Surface energy, band gap, mean nearest-neighbour distance and electron affinity across films that contain tellurium

The table lists the surface energy, band gap, mean nearest-neighbour distance and electron affinity of 11 films that contain tellurium, calculated with r2SCAN in VASP.

| crystal | crystal structure | film | surface energy (J/m²) | band gap (eV) | mean nearest-neighbour distance (Å) | electron affinity (eV) |
|---|---|---|---|---|---|---|
| CdTe(10-10) | wurtzite | 15.8 Å | 0.240 | 1.6 | 2.8026 | 3.99 |
| ZnCdTeSe(11-20) | R3m | 6.5 Å | 0.358 | 2.0 | 2.5086 | 3.73 |
| Zn2CdHg3Te6(010) | Cm | 6.7 Å | 0.182 | 1.9 | 2.6763 | 3.69 |
| Zn5HgTe6(010) | Cm | 6.5 Å | 0.327 | 1.8 | 2.6230 | 3.58 |
| Sn2TeSe(11-20) | R-3m | 4.3 Å | 0.152 | 1.2 | 2.8042 | 3.64 |
| Tl2CdGeTe4(100) | I-42m | 4.2 Å | 0.225 | 0.9 | 2.8833 | 4.46 |
| SnPb2Te2Se(11-20) | P-3m1 | 4.4 Å | 0.204 | 1.3 | 2.8875 | 3.39 |
| ZnTe(110) | zinc blende | 4.4 Å | 0.263 | 2.7 | 2.5673 | 2.90 |
| MgCd2Te2Se(11-20) | P3m1 | 6.7 Å | 0.334 | 2.2 | 2.6728 | 3.47 |
| HgTe(10-10) | wurtzite | 8.0 Å | 0.112 | 1.0 | 2.7744 | 4.15 |
| Pb4TeSeS2(100) | C2/m | 14.0 Å | 0.391 | 1.5 | 2.8232 | 4.07 |

Among the crystals listed, ZnTe(110) has the largest band gap (2.7 eV) and Tl2CdGeTe4(100) the smallest (0.9 eV). In general, the band gap is smaller where the mean nearest-neighbour distance is larger, although the trend is not strict. Pb4TeSeS2(100) and HgTe(10-10) run against this tendency. The mean nearest-neighbour distance of Pb4TeSeS2(100) is larger (2.8232 Å against 2.7744 Å), yet its band gap is larger (1.5 eV against 1.0 eV). Of the crystals listed, 4 contain zinc. Their mean band gap is 2.1 eV, while that of the others is 1.4 eV.